What you see in the table are the maximum shift of a host atom and outward shift of the neighbours of 15 point defects in crystals that contain cobalt, calculated with PET-OMat-S using UPET.

| crystal | crystal structure | defect | max. shift of a host atom (Å) | mean outward shift of neighbours (Å) |
|---|---|---|---|---|
| CoPdO2 | R-3m | O vacancy, cell of 27 atoms | 0.202 | -0.068 |
| LiCoPO4 | I-4 | Co-on-P antisite, cell of 35 atoms | 0.200 | 0.199 |
| TiGa5Co | P4/mmm | Co-on-Ga antisite (12-fold site), cell of 28 atoms | 0.193 | -0.072 |
| CoSi | P2_13 | Co-on-Si antisite, cell of 32 atoms | 0.137 | 0.001 |
| CoNiSi2 | P2_1 | Si vacancy (next to 4 Co, 3 Ni and 6 Si), cell of 31 atoms | 0.133 | -0.014 |
| CoNiIrSi6 | Imm2 | Co-on-Ir antisite, cell of 36 atoms | 0.120 | -0.105 |
| MnCoB2 | I-4m2 | Mn vacancy, cell of 31 atoms | 0.104 | -0.012 |
| CoNiSi4 | R-3m | Co-on-Si antisite (4-fold site), cell of 24 atoms | 0.068 | 0.055 |
| TaNbCo4 | F-43m | Co vacancy, cell of 23 atoms | 0.062 | -0.051 |
| TaCo6Mo | P4/mmm | Co vacancy (next to 8 Co and 4 Mo), cell of 31 atoms | 0.057 | -0.021 |
| CoMo15 | Pm-3m | Mo vacancy (site 2 of 4), cell of 31 atoms | 0.030 | -0.026 |
| Al4Co3Ru | P4/mmm | Co-on-Al antisite (8-fold site), cell of 32 atoms | 0.030 | -0.014 |
| CoNiF4 | Cmmm | Co-on-Ni antisite, cell of 24 atoms | 0.027 | 0.020 |
| AlCoNi | P3m1 | Ni-on-Co antisite, cell of 27 atoms | 0.017 | 0.009 |
| FeCo2Ge | Heusler | Fe-on-Co antisite, cell of 32 atoms | 0.011 | -0.006 |

The maximum shift of a host atom and the outward shift of the neighbours seem unrelated for these crystals, at least in any way the table makes clear. Take the O vacancy in CoPdO2 and the Co-on-P antisite in LiCoPO4, with maximum shift of a host atom values of 0.202 Å and 0.200 Å. Those are nearly the same, but the outward shift of the neighbours comes out as -0.068 Å for the O vacancy in CoPdO2 and 0.199 Å for the Co-on-P antisite in LiCoPO4.